This table holds the Debye temperature and elastic constant C33 of 9 crystals that contain nickel. The numbers come from PET-OMat-S calculations run in UPET 0.3.1.

| crystal | structure | elastic Debye temperature (K) | C33 (GPa) |
|---|---|---|---|
| Fe3CoNi2 | P3m1 | 482 | 235 |
| NiPt2Re | P4/mmm | 284 | 379 |
| NiPt2Rh | P3m1 | 251 | 321 |
| MnNi4Pd2Pt | P4mm | 365 | 216 |
| Al5Ni4Pt | P4/mmm | 413 | 202 |
| Hf2NiPtSn2 | R3m | 299 | 228 |
| Ti2FeNiO6 | R3 | 549 | 227 |
| NbIn2Ni9 | P4/mmm | 411 | 236 |
| FeNiC2O6 | R-3 | 579 | 143 |

NiPt2Re has the highest elastic constant C33 in the table, with 379 GPa. FeNiC2O6 has the lowest elastic constant C33, with 143 GPa. As a rule, a higher elastic constant C33 comes with a lower Debye temperature. There may be exceptions. The trend is not strict. For Fe3CoNi2 the elastic constant C33 is 235 GPa, for MnNi4Pd2Pt it is 216 GPa. So Fe3CoNi2 has the higher elastic constant C33. But the Debye temperature of Fe3CoNi2 (482 K) is higher than that of MnNi4Pd2Pt (365 K). Likewise, Ti2FeNiO6 does not follow the trend when set against Al5Ni4Pt. Its elastic constant C33 is higher (227 GPa versus 202 GPa). But its Debye temperature is higher (549 K versus 413 K). Compare Hf2NiPtSn2 and Ti2FeNiO6. The elastic constant C33 is nearly equal (228 GPa and 227 GPa). The Debye temperature, however, is 299 K and 549 K. Of the crystals listed, 3 contain iron. Their elastic constant C33 averages 202 GPa, against 264 GPa for the others.